# Crystals that contain selenium and their minimum direct gap and transverse speed of sound

Each row of the table is one of 14 crystals that contain selenium. The columns give the minimum direct gap and transverse speed of sound. These are results of PBEsol calculations in SIESTA.

\begin{tabular}{lrrr}
\hline
crystal & structure & minimum direct gap (eV) & transverse speed of sound (km/s) \\
\hline
Na6Se2ClO8F & Fm-3m & 3.4 & 2.9 \\
MgSe & zinc blende & 2.6 & 2.2 \\
Ca3Te2Se & P-6m2 & 2.5 & 2.4 \\
Ba3SeS2 & P-6m2 & 2.3 & 2.2 \\
ZnSe & wurtzite & 1.4 & 2.1 \\
NaAsSe2 & R-3m & 1.3 & 2.4 \\
MgCd3Se2S2 & Cmm2 & 1.3 & 1.8 \\
Zn3CdSe4 & P-43m & 1.1 & 1.9 \\
Na3PSe4 & I-43m & 1.0 & 1.8 \\
ZnCd3Se4 & P-43m & 0.8 & 1.6 \\
CdSe & zinc blende & 0.6 & 1.5 \\
MgCdHgSe3 & P3m1 & 0.4 & 1.5 \\
Pb2SeS & R-3m & 0.3 & 2.0 \\
Na3AsSe4 & I-43m & 0.2 & 1.5 \\
\hline
\end{tabular}

The transverse speed of sound and the minimum direct gap tend to rise together. There may be exceptions. The tendency does not hold for Pb2SeS and ZnCd3Se4. The transverse speed of sound of Pb2SeS is 2.0 km/s, that of ZnCd3Se4 is 1.6 km/s. The minimum direct gap of Pb2SeS is 0.3 eV, that of ZnCd3Se4 is 0.8 eV, so it is smaller for Pb2SeS. NaAsSe2 and MgSe are another exception. NaAsSe2 has the higher transverse speed of sound, with 2.4 km/s against 2.2 km/s. Yet its minimum direct gap of 1.3 eV is smaller than that of MgSe, which is 2.6 eV.